For this numerical experiment the volume per atom and band gap of 9 crystals of space group P-1 that contain boron were calculated with PBEsol, using VASP, and the results are collected in the following table. The mean atomic mass listed for each crystal follows from its formula alone and does not come from the calculations. With PBEsol, calculated band gaps tend to come out smaller than the measured values.

| crystal | volume per atom (Å³) | band gap (eV) | mean atomic mass (u) |
|---|---|---|---|
| LiBeBO3 | 8.46 | 6.1 | 12.5 |
| LaBN2 | 12.40 | 2.1 | 44.4 |
| Cd2B2O5 | 11.73 | 2.5 | 36.3 |
| LaB2ClO4 | 13.27 | 4.6 | 32.5 |
| VCrB2 | 8.48 | 0.0 | 31.1 |
| Ba3Sn2B6O16 | 12.36 | 2.9 | 35.9 |
| CrWMo2B16 | 8.16 | 0.0 | 30.0 |
| LaB2BrO4 | 13.82 | 3.7 | 38.1 |
| Ba3Ge2B6O16 | 11.89 | 4.3 | 32.5 |

The volume per atom spans a range from 8.16 Å³ for CrWMo2B16 up to 13.82 Å³ for LaB2BrO4. Crystals with a higher mean atomic mass tend to have a larger volume per atom as well, although the trend is not strict. One pair that departs from this trend is Cd2B2O5 and LaB2ClO4. Although the mean atomic mass of Cd2B2O5 is higher (36.3 u compared with 32.5 u), its volume per atom of 11.73 Å³ is smaller than the 13.27 Å³ found for LaB2ClO4.